### Calculated density of states near the Fermi level and surface energy for films with (100) faces

We ran PBE calculations in GPAW 26.7.0 on 12 films with (100) faces, and what you see in the table are the resulting density of states near the Fermi level and surface energy.

| crystal | crystal structure | film | DOS within 0.2 eV of the Fermi level (states/eV per atom) | surface energy (J/m²) |
|---|---|---|---|---|
| ScZr3Si4(100) | Imm2 | 5.7 Å | 0.8 | 2.14 |
| RuWO4(100) | Cmmm | 6.8 Å | 0.8 | 1.08 |
| NbPd2MoSi2(100) | Pmn2_1 | 5.6 Å | 0.8 | 2.12 |
| SrPd2As2(100) | I4/mmm | 6.7 Å | 0.5 | 0.75 |
| WMoSi2Ge2(100) | C2/m | 4.0 Å | 1.0 | 1.68 |
| CoNiSi2(100) | Pmn2_1 | 4.8 Å | 0.6 | 1.96 |
| CaBe2Ge2(100) | P4/nmm | 8.1 Å | 0.3 | 0.88 |
| ZrTiSi2(100) | Pmn2_1 | 3.7 Å | 0.7 | 1.88 |
| TiVO4(100) | P-42_1m | 4.6 Å | 0.4 | 0.61 |
| ZnAl2Ni(100) | P2_1/m | 18.6 Å | 0.4 | 1.13 |
| Ir2B3(100) | C2/m | 15.7 Å | 0.3 | 1.26 |
| Co2NiIr(100) | P2_1/m | 5.1 Å | 1.2 | 2.54 |

For surface energy, the two ends are Co2NiIr(100) at 2.54 J/m² and TiVO4(100) at 0.61 J/m². A crystal with a higher surface energy here usually also has a higher density of states near the Fermi level, though it isn't a strict rule.

Against the trend, Ir2B3(100) has a higher surface energy than SrPd2As2(100), 1.26 J/m² against 0.75 J/m², and a density of states near the Fermi level that is lower, 0.3 states/eV per atom against 0.5 states/eV per atom. We can write down one more exception with CoNiSi2(100) and RuWO4(100). The surface energy is higher for CoNiSi2(100), 1.96 J/m² compared with 1.08 J/m² for RuWO4(100). For density of states near the Fermi level, though, the value of CoNiSi2(100), 0.6 states/eV per atom, is lower than the value of RuWO4(100), 0.8 states/eV per atom. For the surface energy, the 5 crystals that contain silicon give a mean of 1.96 J/m², and all the others a mean of 1.18 J/m².